Below are density of states near the Fermi level, mean nearest-neighbour distance and density for 8 crystals of space group Pmm2. The values were computed with PBEsol, using VASP 6.6.1. The mean atomic mass is not a calculated result. It follows from the formula.

```
crystal       DOS within 0.2 eV of the Fermi level (states/eV per atom)  mean nearest-neighbour distance (Å)  density (g/cm³)  mean atomic mass (u)
GeSn2Pb                                                           0.148                                2.740             6.47                   129
Rh5Re3                                                            0.927                                2.659            16.09                   134
NiCuAuSn                                                          0.424                                2.633            12.14                   109
Al2InBSb4                                                         0.037                                2.499             5.09                    83
MnCoAs                                                            0.637                                2.335             8.45                    63
Zr2TiNbSi2C2                                                      0.513                                2.285             5.59                    50
TaNb2WC4                                                          0.633                                2.227            11.23                    75
Al4As3N                                                           0.046                                2.185             3.79                    43
```

- Rh5Re3 has the highest density of states near the Fermi level in the table (0.927 states/eV per atom), Al2InBSb4 the lowest (0.037 states/eV per atom).
- In most cases, the higher the density of states near the Fermi level, the higher the density.
- MnCoAs and NiCuAuSn depart from this. The density of states near the Fermi level of MnCoAs is higher (0.637 states/eV per atom against 0.424 states/eV per atom), but its density is lower (8.45 g/cm³ against 12.14 g/cm³).